Here we collect 11 single layers that contain sulfur together with their mean nearest-neighbour distance, ionisation energy, band gap and electron affinity. Every value was calculated with r2SCAN, using VASP.

```
crystal        mean nearest-neighbour distance (Å)  ionisation energy (eV)  band gap (eV)  electron affinity (eV)
W3Se4S2                                     2.4642                   5.476           1.72                   3.753
Bi2S2O                                      2.3799                   5.512           2.29                   3.218
Pt2SnTe4S2                                  2.5556                   5.553           1.29                   4.265
Pt2SnTe2Se2S2                               2.5094                   5.822           1.50                   4.322
Al3TeSeS                                    2.4205                   5.885           2.13                   3.752
Sn3Te2S4                                    2.6419                   6.236           1.08                   5.152
Pt3Se2S4                                    2.4173                   6.377           1.89                   4.490
HfPt2S6                                     2.4192                   6.489           1.81                   4.679
Hf3SnSe2S6                                  2.5490                   6.493           0.48                   6.016
TiSnS4                                      2.4762                   6.739           0.41                   6.331
GeSn2S6                                     2.4606                   6.976           1.65                   5.326
```

Of all the crystals in the table, Sn3Te2S4 has the largest mean nearest-neighbour distance, 2.6419 Å, and Bi2S2O the smallest, 2.3799 Å. Crystals with a larger band gap mostly have a smaller mean nearest-neighbour distance. Pt2SnTe4S2 and TiSnS4 go against the tendency. Although the band gap of Pt2SnTe4S2 is larger (1.29 eV versus 0.41 eV), its mean nearest-neighbour distance is larger than that of TiSnS4 (2.5556 Å versus 2.4762 Å).